### Calculated volumes per atom of crystals of four elements

The following values of the volumes per atom refer to 9 crystals of four elements and were obtained from PET-OMat-S calculations performed with UPET. While the other quantities are calculated, the mean atomic mass is fixed by the chemical formula.

| crystal | structure | volume per atom (Å³) | mean atomic mass (u) |
|---|---|---|---|
| La3AgSiS7 | P6_3 | 23.19 | 64.76 |
| ZrHfWC | P-6m2 | 16.50 | 116.39 |
| Ag4WMoO8 | F-43m | 15.17 | 59.95 |
| TaW4Si7Ge3 | Cm | 14.38 | 88.72 |
| CoPtSiGe | P2_1 | 13.79 | 88.68 |
| VNiIr2Si4 | P4/mmm | 12.70 | 75.80 |
| WMoSi2C4 | P3m1 | 11.66 | 48.00 |
| HfTi2MnO6 | R3 | 11.49 | 42.52 |
| Mn3FeCo4B4 | Amm2 | 8.81 | 41.64 |

With 23.19 Å³, La3AgSiS7 shows the largest volume per atom of the set, while Mn3FeCo4B4, with 8.81 Å³, shows the smallest. Crystals with a larger volume per atom tend, on the whole, to have a higher mean atomic mass as well. One departure from this pattern concerns La3AgSiS7 and TaW4Si7Ge3. The volume per atom of La3AgSiS7 is larger (23.19 Å³ against 14.38 Å³), while its mean atomic mass is lower (64.76 u against 88.72 u). Ag4WMoO8 and CoPtSiGe likewise depart from the tendency: Ag4WMoO8 has the larger volume per atom (15.17 Å³ against 13.79 Å³), but its mean atomic mass of 59.95 u is lower than that of CoPtSiGe, which is 88.68 u.